Values of density, Fermi velocity and volume per atom are given for 7 crystals that contain lithium. They were obtained from LDA calculations run in SIESTA 5.4.2.

```
crystal     structure  density (g/cm³)  mean Fermi velocity (×10⁵ m/s)  volume per atom (Å³)
Li2AlPt         F-43m              7.5                           8.776                  13.1
Li2GaAu         F-43m              8.3                          10.685                  14.1
LiIn2Rh       Heusler              8.7                           9.151                  16.3
LiPb        CsCl type              8.5                          14.615                  21.0
LiMgSn   half-Heusler              3.9                           8.541                  21.0
LiSbS2           Pmmm              3.7                           4.760                  21.7
LiBi             R-3m              7.8                           9.596                  23.1
```

A higher density mostly goes with a higher Fermi velocity in these crystals. A deviation: LiIn2Rh has density 8.7 g/cm³ and Fermi velocity 9.151 ×10⁵ m/s, while Li2GaAu has density 8.3 g/cm³ and Fermi velocity 10.685 ×10⁵ m/s. Although the density of LiIn2Rh is higher, its Fermi velocity is lower. Extremes of density: maximum 8.7 g/cm³ (LiIn2Rh), minimum 3.7 g/cm³ (LiSbS2).

The volumes obtained with LDA usually fall slightly below measured volumes, which makes the densities slightly too high.